**Lattice parameter c and elastic constant C44 for crystals of space group P4_2/mnm**

This table holds 7 crystals of space group P4_2/mnm. Its columns give the lattice parameter c and elastic constant C44. All values came from rigid-ion Morse calculations in LAMMPS.

\begin{tabular}{lrr}
\hline
crystal & c (Å) & C44 (GPa) \\
\hline
MgO & 3.327 & 31 \\
ZnO & 3.259 & 35 \\
ZrO2 & 3.246 & 119 \\
SnO2 & 3.169 & 125 \\
SiO2 & 2.743 & 129 \\
TiO2 & 3.005 & 135 \\
GeO2 & 2.880 & 169 \\
\hline
\end{tabular}

The highest elastic constant C44 belonged to GeO2. It came to 169 GPa. The lowest belonged to MgO, at 31 GPa. We saw a tendency in the table. Where the lattice parameter c was larger, the elastic constant C44 was mostly lower. An exception appeared with TiO2. Its lattice parameter c of 3.005 Å exceeded the 2.743 Å of SiO2. Its elastic constant C44 of 135 GPa was nonetheless higher than that of SiO2, which was 129 GPa. Compare ZnO with ZrO2. Their lattice parameter c values were close, 3.259 Å and 3.246 Å. Their elastic constant C44 values, 35 GPa and 119 GPa, were clearly apart.